# Results for point defects in crystals that contain boron: maximum gap near the Fermi level and defect formation energy

The table lists 17 point defects in crystals that contain boron together with their maximum gap near the Fermi level and defect formation energy. All values were calculated with PBE in GPAW 26.7.0.

| crystal | crystal structure | defect | max. gap near the Fermi level (eV) | defect formation energy (eV) |
|---|---|---|---|---|
| BN | wurtzite | B vacancy, +2.4% biaxial strain in the (0001) plane, cell of 47 atoms | 4.553 | 7.523 |
| BaZnBO3F | P-6 | O vacancy, cell of 27 atoms | 2.907 | 5.218 |
| B6As | R-3m | B-on-As antisite, cell of 28 atoms | 2.603 | 3.925 |
| B4PN3 | P-43m | P vacancy, cell of 63 atoms | 1.918 | 3.361 |
| NbBO4 | I4_1/amd | O vacancy, cell of 35 atoms | 1.916 | 4.936 |
| Na3BN2 | P2_1/c | Na vacancy (4-fold site), cell of 23 atoms | 1.780 | 2.284 |
| AlBN2 | Cm | B vacancy (site 2 of 2), −0.5% biaxial strain in the (001) plane, cell of 31 atoms | 1.467 | 7.696 |
| BAs | I-4m2 | O interstitial, −0.8% biaxial strain in the (001) plane, cell of 33 atoms | 1.013 | 0.070 |
| LaCr2BO6 | R32 | Cr-on-La antisite, cell of 40 atoms | 0.806 | 2.869 |
| B6P | R-3m | B interstitial, cell of 29 atoms | 0.749 | 5.317 |
| B2SbAs | R3m | B vacancy (next to 3 As and 1 Sb), cell of 27 atoms | 0.731 | 1.487 |
| Ga3BAs4 | P-43m | B interstitial, cell of 33 atoms | 0.593 | 2.442 |
| B2SbP | P3m1 | P-on-Sb antisite, cell of 36 atoms | 0.510 | −1.781 |
| BP | I-4m2 | P-on-B antisite, +1.6% biaxial strain in the (001) plane, cell of 32 atoms | 0.476 | 2.579 |
| B5AsP2N2 | Cm | P-on-B antisite (site 3 of 5), cell of 40 atoms | 0.438 | 1.921 |
| CaPbB4C4 | I422 | Ca-on-Pb antisite, cell of 40 atoms | 0.426 | −3.710 |
| B2PN | P3m1 | P-on-N antisite, cell of 36 atoms | 0.419 | 0.057 |

The maximum gap near the Fermi level is largest for the B vacancy in BN (4.553 eV) and smallest for the P-on-N antisite in B2PN (0.419 eV). On the whole, a larger maximum gap near the Fermi level goes with a higher defect formation energy in this table. A few crystals may not follow this. The O interstitial in BAs and the P-on-B antisite in BP go against this tendency. The O interstitial in BAs has the larger maximum gap near the Fermi level of the two (1.013 eV and 0.476 eV), but its defect formation energy of 0.070 eV is lower than that of the P-on-B antisite in BP, which is 2.579 eV. These defect energies are for neutral defects. The atoms that are added or removed are exchanged with the pure elements.